Crystals that contain cobalt: degree of spin polarisation near the Fermi level and net spin moment per atom

In the following table I have gathered the degree of spin polarisation near the Fermi level and net spin moment per atom of 17 crystals that contain cobalt, which were obtained from revPBE calculations carried out in FLEUR MaX-R8.1. The crystal structures used here had already been relaxed with PBE before these calculations were carried out. The mean atomic mass is included for comparison, and it is obtained from the chemical formula rather than from the calculations.

```json
[
  {"crystal": "ZrCoH3", "structure": "Cmcm", "degree of spin polarisation (%)": 3.54, "mean atomic mass (u)": 31, "net moment per atom (μB)": 0.1},
  {"crystal": "CoRuH3", "structure": "Cmcm", "degree of spin polarisation (%)": 63.06, "mean atomic mass (u)": 33, "net moment per atom (μB)": 0.4},
  {"crystal": "MnCoB2", "structure": "Pmn2_1", "degree of spin polarisation (%)": 46.84, "mean atomic mass (u)": 34, "net moment per atom (μB)": 0.5},
  {"crystal": "TiCo", "structure": "CsCl type", "degree of spin polarisation (%)": 50.78, "mean atomic mass (u)": 53, "net moment per atom (μB)": 0.4},
  {"crystal": "ScCo2", "structure": "cubic Laves", "degree of spin polarisation (%)": 53.61, "mean atomic mass (u)": 54, "net moment per atom (μB)": 0.6},
  {"crystal": "MnFe3Co2", "structure": "Cmmm", "degree of spin polarisation (%)": 29.53, "mean atomic mass (u)": 57, "net moment per atom (μB)": 2.1},
  {"crystal": "MnCo", "structure": "CsCl type", "degree of spin polarisation (%)": 84.43, "mean atomic mass (u)": 57, "net moment per atom (μB)": 2.0},
  {"crystal": "Fe2CoNi", "structure": "Cmmm", "degree of spin polarisation (%)": 60.03, "mean atomic mass (u)": 57, "net moment per atom (μB)": 1.9},
  {"crystal": "MnCoNi2", "structure": "F-43m", "degree of spin polarisation (%)": 60.11, "mean atomic mass (u)": 58, "net moment per atom (μB)": 1.6},
  {"crystal": "Co5Ru", "structure": "P2/m", "degree of spin polarisation (%)": 46.90, "mean atomic mass (u)": 66, "net moment per atom (μB)": 1.4},
  {"crystal": "Co4Cu3Ag", "structure": "I4/mmm", "degree of spin polarisation (%)": 69.06, "mean atomic mass (u)": 67, "net moment per atom (μB)": 0.9},
  {"crystal": "CoNi2Ru", "structure": "F-43m", "degree of spin polarisation (%)": 13.70, "mean atomic mass (u)": 69, "net moment per atom (μB)": 1.1},
  {"crystal": "InCoNi", "structure": "P6_3/mmc", "degree of spin polarisation (%)": 49.07, "mean atomic mass (u)": 77, "net moment per atom (μB)": 0.4},
  {"crystal": "Co3HgC", "structure": "Pm-3m", "degree of spin polarisation (%)": 48.21, "mean atomic mass (u)": 78, "net moment per atom (μB)": 0.3},
  {"crystal": "CoNiPd2", "structure": "Cmmm", "degree of spin polarisation (%)": 77.11, "mean atomic mass (u)": 83, "net moment per atom (μB)": 0.8},
  {"crystal": "Co2NiIr", "structure": "Pmmm", "degree of spin polarisation (%)": 29.69, "mean atomic mass (u)": 92, "net moment per atom (μB)": 1.1},
  {"crystal": "CoNiPt2", "structure": "Pmmm", "degree of spin polarisation (%)": 58.64, "mean atomic mass (u)": 127, "net moment per atom (μB)": 0.8}
]
```

In this table, the net spin moment per atom and the degree of spin polarisation near the Fermi level do not seem to be related in any clear way. At 84.43 %, the degree of spin polarisation near the Fermi level of MnCo is the highest in the table, whereas ZrCoH3 has the lowest degree of spin polarisation near the Fermi level, with 3.54 %.